**A computational survey of effective electron mass and minimum direct gap in crystals that contain aluminium**

The following table summarizes calculated effective electron mass and minimum direct gap for 15 crystals that contain aluminium. The calculations employed GLLB-SC as implemented in GPAW. The geometries used here were obtained from an earlier relaxation with PBEsol. The mean atomic mass listed in the table is derived from the composition rather than from the calculations.

| crystal | structure | mean atomic mass (u) | electron mass (mₑ) | minimum direct gap (eV) |
|---|---|---|---|---|
| MgAl2C2 | P-3m1 | 20.5 | 0.4 | 4.39 |
| AlF3 | R-3c | 21.0 | 0.6 | 13.52 |
| KAlSiO4 | P31c | 22.6 | 0.5 | 8.63 |
| KAlSiO4 | P6_3 | 22.6 | 0.5 | 8.72 |
| ScAl3N4 | C2/m | 22.7 | 0.8 | 4.45 |
| ScAl2N3 | P3m1 | 23.5 | 1.1 | 5.52 |
| Al2GaN3 | I-4m2 | 27.6 | 0.3 | 5.09 |
| CdAl2O4 | spinel | 32.9 | 0.4 | 5.06 |
| Al2InN3 | I-4m2 | 35.1 | 0.2 | 3.12 |
| RbAlO2 | Fd-3m | 36.1 | 0.4 | 7.22 |
| AlInS3 | R3c | 47.6 | 0.2 | 3.40 |
| Al2GaIn3As3P3 | Cm | 65.5 | 0.1 | 1.97 |
| AlInAs2 | I-42d | 72.9 | 0.1 | 1.66 |
| Al3GaSb4 | P-43m | 79.7 | 0.1 | 1.11 |
| Al2Te3 | R3 | 87.4 | 0.3 | 1.91 |

A larger effective electron mass is, for the most part, accompanied by a larger minimum direct gap. This tendency is not without exceptions. Although ScAl3N4 has the larger effective electron mass (0.8 mₑ against 0.4 mₑ for RbAlO2), its minimum direct gap of 4.45 eV is smaller than that of RbAlO2, 7.22 eV. Of all entries, AlF3 shows the largest minimum direct gap, 13.52 eV, whereas the minimum direct gap of Al3GaSb4, 1.11 eV, is the smallest.